**Minimum optical phonon frequency and Poisson's ratio of crystals that contain lithium**

Below are the minimum optical phonon frequency and Poisson's ratio of 12 crystals that contain lithium. All values come from PET-MAD-S 1.6 calculations run in UPET 0.3.1.

| crystal | structure | min. optical phonon at Γ (cm⁻¹) | Poisson's ratio |
|---|---|---|---|
| LiAl2Cu | P-3m1 | 171.86 | 0.177 |
| Li2SbPO6 | R-3 | 169.46 | 0.220 |
| LiSbTe2 | R-3m | 14.69 | 0.229 |
| Ba2Li2AsP | Pmm2 | 62.07 | 0.234 |
| LiSbS2 | R-3m | -44.65 | 0.245 |
| LiGa2 | P6/mmm | 79.30 | 0.267 |
| Li4AsH | I4_1/a | 98.13 | 0.269 |
| LiAl2AgTe4 | I-4 | 42.36 | 0.306 |
| Li3AgB4C4 | P2/m | -41.86 | 0.310 |
| LiGaAg2 | Heusler | 99.42 | 0.331 |
| LiCdPdSn | F-43m | 119.50 | 0.332 |
| LiCSN | P6_3mc | 24.03 | 0.357 |

At 171.86 cm⁻¹, the minimum optical phonon frequency of LiAl2Cu is the highest in the table. The lowest is that of LiSbS2, at -44.65 cm⁻¹. Sorting the crystals by Poisson's ratio reveals no clear pattern in the minimum optical phonon frequency.

Where the table gives a negative frequency, the mode is imaginary, and the structure in this form is therefore not stable.